Calculated volume per atom and density for crystals that contain hafnium

We calculated volume per atom and density for 13 crystals that contain hafnium with MACE-MPA-0 in MACE, and the results are collected in the table below.

```
crystal	structure	volume per atom (Å³)	density (g/cm³)
HfCoO3	R3c	11.898	7.97
HfSiO4	Pmmm	10.514	7.12
Na2Hf3Cl8	R3m	23.900	4.62
ZrHfRuPb3O9	P3m1	14.193	8.86
Zr2Hf4C3N3	C2/m	12.267	10.99
ZrHf2TiO8	P-4m2	11.146	7.75
HfVN2	P3m1	10.260	10.42
Ba2Hf2SO5	Pmmm	16.747	7.37
HfTa3Se8	Pmmm	24.297	7.71
Ba3HfTi2O9	P4/mmm	13.726	6.70
HfGe2SnO6	I4/m	12.958	6.90
Hf3Ta2WN6	P-6	11.670	13.82
ZrHfSi2O8	Imm2	10.494	5.99
```

There is no obvious pattern connecting density with volume per atom in the table. Density is the mean atomic mass divided by the volume per atom. With mass in u and volume in Å³, multiply by 1.6605 to get g/cm³. ZrHf2TiO8 and HfTa3Se8 have nearly the same density (7.75 g/cm³ and 7.71 g/cm³), but their values for volume per atom differ clearly: 11.146 Å³ against 24.297 Å³. The highest density in the table belongs to Hf3Ta2WN6, at 13.82 g/cm³, and the lowest to Na2Hf3Cl8, at 4.62 g/cm³.